# Crystals of space group R3m that contain tellurium and their calculated band gap and mean nearest-neighbour distance

The table below lists the band gap and mean nearest-neighbour distance of 11 crystals of space group R3m that contain tellurium, calculated at the rVV10 level with VASP 6.6.1.

| crystal | band gap (eV) | mean nearest-neighbour distance (Å) |
|---|---|---|
| ZnPbTeSe | 0.74 | 2.744 |
| TiTe2 | 0.00 | 2.826 |
| AlInTe2Se | 0.00 | 2.838 |
| Ga2GeTe4 | 0.00 | 2.846 |
| GeTe | 0.64 | 2.880 |
| GaInTe2Se | 0.00 | 2.885 |
| GeSnTeSe | 0.48 | 2.897 |
| InBiTe2Se | 0.17 | 3.022 |
| GeBiSbTe4 | 0.00 | 3.064 |
| SnPbTeSe | 0.23 | 3.135 |
| SnBiSbTe4 | 0.23 | 3.150 |

The largest mean nearest-neighbour distance in the table is found for SnBiSbTe4, at 3.150 Å, and the smallest for ZnPbTeSe, at 2.744 Å. In this set of crystals, knowing the band gap gives little indication of the mean nearest-neighbour distance.